**Results for point defects in crystals that contain nitrogen: distance to the site's neighbours and density of states near the Fermi level**

For 7 point defects in crystals that contain nitrogen, the table gives the distance to the site's neighbours and density of states near the Fermi level as calculated with PBEsol. The calculations were run in the unnamed plane-wave code.

```
crystal	crystal structure	defect	mean distance to neighbours (Å)	DOS within 0.4 eV of the Fermi level (states/eV per atom)
TiN	I4/mmm	C-doped, +0.75% biaxial strain in the (001) plane, cell of 32 atoms	2.097	0.41
Zr2Ti3N5	R-3m	Sn-doped, cell of 40 atoms	2.175	0.40
Y2Sc3N5	R-3m	5% O	2.312	0.06
WMoN2	Pmc2_1	Nb-doped, cell of 32 atoms	2.196	0.41
TaNb3N4	Imm2	6.67% Bi	2.410	0.21
Hf2CN	R-3m	12.5% P	2.415	0.24
ZrTi5CrN7	I4mm	20% Fe	2.076	0.52
```

The density of states near the Fermi level mostly runs against the distance to the site's neighbours, so that a larger distance to the site's neighbours tends to come with a lower density of states near the Fermi level. This does not hold for Hf2CN with 12.5% P and Y2Sc3N5 with 5% O. Although Hf2CN with 12.5% P has the larger distance to the site's neighbours of the two (2.415 Å against 2.312 Å), its density of states near the Fermi level is higher, at 0.24 states/eV per atom against 0.06 states/eV per atom.